## Results for crystals of space group C222 that contain oxygen: lattice parameter b and lattice parameter a

This table lists the lattice parameter b and lattice parameter a of 20 crystals of space group C222 that contain oxygen. All values were calculated with PBE in Quantum ESPRESSO.

```json
[
  {"crystal": "GeC2O6", "b (Å)": 8.312, "a (Å)": 4.49},
  {"crystal": "Ge2CO6", "b (Å)": 8.553, "a (Å)": 5.07},
  {"crystal": "TiC2O6", "b (Å)": 9.031, "a (Å)": 4.29},
  {"crystal": "Si2GeO6", "b (Å)": 9.096, "a (Å)": 5.16},
  {"crystal": "ZrSi3O8", "b (Å)": 9.142, "a (Å)": 5.15},
  {"crystal": "Ti3VO8", "b (Å)": 9.598, "a (Å)": 5.36},
  {"crystal": "Ti3WO8", "b (Å)": 9.667, "a (Å)": 5.47},
  {"crystal": "Ti3NbO8", "b (Å)": 9.725, "a (Å)": 5.47},
  {"crystal": "Ti2GeO6", "b (Å)": 9.760, "a (Å)": 5.70},
  {"crystal": "HfTiGe2O8", "b (Å)": 10.001, "a (Å)": 5.35},
  {"crystal": "ZrTi3O8", "b (Å)": 10.014, "a (Å)": 5.45},
  {"crystal": "Zr2GeO6", "b (Å)": 10.176, "a (Å)": 6.10},
  {"crystal": "HfNbGe2O8", "b (Å)": 10.199, "a (Å)": 5.50},
  {"crystal": "ZrHfTi2O8", "b (Å)": 10.205, "a (Å)": 5.54},
  {"crystal": "TiSn2O6", "b (Å)": 10.273, "a (Å)": 6.00},
  {"crystal": "HfV2O6", "b (Å)": 10.299, "a (Å)": 5.65},
  {"crystal": "Ti2SnO6", "b (Å)": 10.315, "a (Å)": 5.78},
  {"crystal": "ZrHf2TiO8", "b (Å)": 10.449, "a (Å)": 5.59},
  {"crystal": "ZrHf3O8", "b (Å)": 10.647, "a (Å)": 5.67},
  {"crystal": "HfNb2O6", "b (Å)": 10.678, "a (Å)": 5.79}
]
```

Compare the lattice parameter b with the lattice parameter a. On the whole, a larger lattice parameter b comes with a larger lattice parameter a. Compare ZrHf2TiO8 with Zr2GeO6. The lattice parameter b is 10.449 Å for ZrHf2TiO8 and 10.176 Å for Zr2GeO6. By the tendency, you would expect the opposite of what we find: the lattice parameter a of ZrHf2TiO8 is smaller, 5.59 Å against 6.10 Å. HfNbGe2O8 against Ti2GeO6 breaks the tendency too. The lattice parameter b is 10.199 Å for HfNbGe2O8 and 9.760 Å for Ti2GeO6, so HfNbGe2O8 has the larger lattice parameter b. Even so, HfNbGe2O8 has the smaller lattice parameter a, with 5.50 Å against 5.70 Å. Of all crystals here, Zr2GeO6 has the largest lattice parameter a: 6.10 Å. TiC2O6 has the smallest lattice parameter a: 4.29 Å. TiC2O6 and Si2GeO6 have nearly the same lattice parameter b, 9.031 Å and 9.096 Å. Their lattice parameter a differs clearly: 4.29 Å against 5.16 Å.